## Calculated density of states near the Fermi level, maximum shift of a host atom and defect formation energy for hydrogen interstitials

The table below lists density of states near the Fermi level, maximum shift of a host atom and defect formation energy for 9 hydrogen interstitials. All values are calculated, using r2SCAN in the unnamed code.

| crystal | crystal structure | defect | DOS within 0.4 eV of the Fermi level (states/eV per atom) | max. shift of a host atom (Å) | defect formation energy (eV) |
|---|---|---|---|---|---|
| WB4 | Immm | H interstitial, cell of 41 atoms | 0.10 | 0.11 | 1.6 |
| TaWN2 | Pmm2 | H interstitial, cell of 25 atoms | 0.38 | 0.07 | 1.6 |
| NbN | WC type | H interstitial, −0.8% biaxial strain in the (0001) plane, cell of 37 atoms | 0.07 | 0.06 | 0.8 |
| ScAl | R-3m | H interstitial, +4.5% biaxial strain in the (111) plane, cell of 33 atoms | 0.55 | 0.33 | 0.1 |
| BaPd2As2 | P4/mmm | H interstitial, cell of 31 atoms | 0.30 | 0.13 | 0.1 |
| In2AsN | R3m | H interstitial, −2% biaxial strain in the (0001) plane, cell of 29 atoms | 0.17 | 0.64 | −0.1 |
| LaInO | P4/nmm | H interstitial, cell of 25 atoms | 0.37 | 0.27 | −0.1 |
| Hf2V2SiGe | P4mm | H interstitial, cell of 25 atoms | 0.40 | 0.04 | −0.3 |
| Zr6ZnSb2 | P-62m | H interstitial, cell of 28 atoms | 0.55 | 0.06 | −0.8 |

The largest maximum shift of a host atom in the table belongs to the H interstitial in In2AsN (0.64 Å). The smallest belongs to the H interstitial in Hf2V2SiGe (0.04 Å). There is no clear trend between defect formation energy and maximum shift of a host atom in these crystals. The defect energies assume neutral defects. Atoms are exchanged with the pure elements.